We calculated the maximum zone-centre phonon frequency without LO shift and elastic constant C12 of 11 crystals of space group R-3m with PET-MAD-S 1.6, using UPET 0.3.1, and collect the results in the table below.

<table>
<tr><th>crystal</th><th>max. phonon at Γ, no LO shift (cm⁻¹)</th><th>C12 (GPa)</th></tr>
<tr><td>NaInBr4</td><td>247</td><td>41</td></tr>
<tr><td>Al7Pb</td><td>359</td><td>59</td></tr>
<tr><td>Zr2Nb2C3N</td><td>637</td><td>132</td></tr>
<tr><td>Ba2AuClO2</td><td>607</td><td>39</td></tr>
<tr><td>ZrCdN2</td><td>580</td><td>115</td></tr>
<tr><td>AlAuTe2</td><td>256</td><td>55</td></tr>
<tr><td>ScVN2</td><td>650</td><td>152</td></tr>
<tr><td>LiSbTe2</td><td>211</td><td>17</td></tr>
<tr><td>YGa4N5</td><td>687</td><td>164</td></tr>
<tr><td>MgSn2As2</td><td>202</td><td>28</td></tr>
<tr><td>Ta2SiC</td><td>636</td><td>133</td></tr>
</table>

The highest maximum zone-centre phonon frequency without LO shift in the table belongs to YGa4N5 (687 cm⁻¹) and the lowest maximum zone-centre phonon frequency without LO shift to MgSn2As2 (202 cm⁻¹). For the majority of entries, a crystal whose elastic constant C12 is higher than that of another also has a higher maximum zone-centre phonon frequency without LO shift. For Al7Pb and Ba2AuClO2 the trend is reversed: Al7Pb has the higher elastic constant C12 of the two (59 GPa against 39 GPa), while its maximum zone-centre phonon frequency without LO shift is lower (359 cm⁻¹ against 607 cm⁻¹).